## Results for crystals of space group F-43m that contain germanium: lattice parameter a, band gap and density

For 6 crystals of space group F-43m that contain germanium, the table gives the lattice parameter a, band gap and density as calculated with LDA. The calculations were run in GPAW 26.7.0.

```
crystal,a (Å),band gap (eV),density (g/cm³)
Si7GeC8,8.73,1.4,3.65
MnCoRhGe,5.80,0.0,9.84
LaTiAlGeO6,7.54,2.6,5.92
Fe2CoGe,5.58,0.0,9.31
MnCoIrGe,5.83,0.0,12.67
SiGeO4,7.69,4.1,2.41
```

The lattice parameter a ranges from 5.58 Å for Fe2CoGe to 8.73 Å for Si7GeC8. Across most of the table, the crystals with a larger lattice parameter a are also the ones with a larger band gap. This does not hold for Si7GeC8 and LaTiAlGeO6. Although Si7GeC8 has the larger lattice parameter a of the two (8.73 Å against 7.54 Å), its band gap is smaller, at 1.4 eV against 2.6 eV. If only the 3 crystals that contain cobalt are considered, the mean lattice parameter a is 5.74 Å. The remaining crystals give a mean of 7.99 Å. Not every crystal considered here is necessarily one that can be made, and calculations like these do not settle the question. Some exist only on paper.